Calculated ionisation energy, minimum direct gap and electron affinity of films that contain selenium

Calculations with LDA in SIESTA 5.4.2 give the ionisation energy, minimum direct gap and electron affinity of the 9 films that contain selenium shown in the table. Structural relaxation preceded the calculations and was done with r2SCAN.

```
crystal,crystal structure,film,ionisation energy (eV),minimum direct gap (eV),electron affinity (eV)
CdHgSeS(11-20),P3m1,8.5 Å,6.03,1.3,4.68
ZnCd4Te4Se(11-20),R3m,4.5 Å,5.72,2.1,3.57
Ge4SnTe4Se(11-20),R3m,4.2 Å,5.00,0.9,4.12
Cd2Pb3Se5(010),C2/m,6.0 Å,4.96,1.3,3.82
Li3AlGa2Se3S3(010),Cm,11.0 Å,5.79,2.2,3.74
Mg2SeS(110),P4/mmm,5.3 Å,5.80,2.8,3.08
Sr2SeS(110),P4/mmm,15.5 Å,4.36,2.4,1.93
Cd5Se2S3(100),I-4m2,6.3 Å,5.92,1.6,4.32
Sc2GeTe3Se(010),Imm2,14.5 Å,4.76,0.5,4.44
```

Crystals with a larger minimum direct gap generally have a smaller electron affinity. Although the minimum direct gap of CdHgSeS(11-20) is larger than that of Ge4SnTe4Se(11-20) (1.3 eV against 0.9 eV), its electron affinity is larger (4.68 eV against 4.12 eV). Crystals that contain sulfur, 5 in number, average a minimum direct gap of 2.1 eV, the others 1.2 eV. The largest minimum direct gap, 2.8 eV, belongs to Mg2SeS(110), the smallest, 0.5 eV, to Sc2GeTe3Se(010).